### Results for crystals that contain silicon: density, density of states near the Fermi level and mean nearest-neighbour distance

This table gives the density, density of states near the Fermi level and mean nearest-neighbour distance for 12 crystals that contain silicon. The values come from calculations with PBE, done in CP2K.

\begin{tabular}{lrrr}
\hline
crystal & density (g/cm³) & DOS within 0.2 eV of the Fermi level (states/eV per atom) & mean nearest-neighbour distance (Å) \\
\hline
HfWSi (Ima2) & 13.18 & 0.52 & 2.61 \\
HfTaSi (Ima2) & 12.38 & 0.54 & 2.66 \\
PdPt3Si3Ge (Pm) & 11.19 & 0.26 & 2.46 \\
HfNi2Si2 (I4/mmm) & 8.59 & 0.53 & 2.39 \\
MnAuSi (half-Heusler) & 8.57 & 0.22 & 2.60 \\
Pd2SiGe (P2\_1) & 8.17 & 0.30 & 2.51 \\
CoPdSi2 (Pmc2\_1) & 6.88 & 0.30 & 2.32 \\
TaSiGe2 (R3m) & 6.28 & 0.65 & 2.46 \\
TiRuSi2 (P4/mmm) & 6.21 & 0.60 & 2.66 \\
ZrTiSi2Ge2 (C2) & 5.71 & 0.36 & 2.66 \\
NiPd2Si6 (P-3m1) & 5.25 & 0.33 & 2.42 \\
Si3Pb (R3m) & 4.76 & 0.09 & 2.45 \\
\hline
\end{tabular}

No clear link between the density and the mean nearest-neighbour distance can be seen here.